The density of states near the Fermi level and net spin moment per atom shown for these 13 crystals of space group P2/m are calculated values, obtained with PBEsol in GPAW 26.7.0.

| crystal | DOS within 0.2 eV of the Fermi level (states/eV per atom) | net moment per atom (μB) |
|---|---|---|
| Ni2Pt | 1.594 | 0.55 |
| Co2PtRh | 1.387 | 1.16 |
| Co2Cu | 1.103 | 1.08 |
| FeNiPd2 | 0.989 | 1.09 |
| Co2CuAg3 | 0.896 | 0.57 |
| MnFePd3Pt3 | 0.769 | 1.08 |
| MnCr3Te4 | 0.660 | 1.76 |
| NbVS4 | 0.657 | 0.16 |
| VPtTe4 | 0.599 | 0.26 |
| CoAgAu2Sn4 | 0.530 | 0.05 |
| MnReS4 | 0.358 | 0.14 |
| ZrTiCr2N4 | 0.256 | 0.51 |
| FeNiP4 | 0.187 | 0.09 |

A larger net spin moment per atom generally goes with a higher density of states near the Fermi level here, although individual crystals may not follow it. The rule does not hold for every pair. MnCr3Te4 has a larger net spin moment per atom than Ni2Pt (1.76 μB against 0.55 μB), yet a lower density of states near the Fermi level (0.660 states/eV per atom against 1.594 states/eV per atom). The highest density of states near the Fermi level in the table belongs to Ni2Pt, at 1.594 states/eV per atom, and the lowest density of states near the Fermi level to FeNiP4, at 0.187 states/eV per atom.